For 8 crystals of space group Pmm2, the minimum optical phonon frequency, maximum zone-centre phonon frequency without LO shift and volume per atom were calculated with UPET at the PET-OMat-S level and are given in the table.

| crystal | min. optical phonon at Γ (cm⁻¹) | max. phonon at Γ, no LO shift (cm⁻¹) | volume per atom (Å³) |
|---|---|---|---|
| MoTeO6 | -275.6 | 848 | 14.047 |
| Na2TiMoO6 | -155.0 | 797 | 12.201 |
| Ti2W2Si3Ge | 98.0 | 410 | 14.974 |
| SrCdPCl | 61.0 | 292 | 27.191 |
| Fe4Ni2PdPt | 99.0 | 256 | 12.614 |
| Fe2CoNi3Pt2 | 98.1 | 255 | 12.384 |
| Ta3V3Sb2 | 86.1 | 250 | 17.095 |
| FeCoNiPt | 112.2 | 234 | 12.401 |

Comparing the volume per atom with the minimum optical phonon frequency for these crystals gives no clear relation. Of all crystals in the table, SrCdPCl has the largest volume per atom, at 27.191 Å³. Na2TiMoO6 has the smallest, at 12.201 Å³. A negative number in the column of phonon frequencies stands for an imaginary frequency. Such a frequency means that this form of the structure is not stable.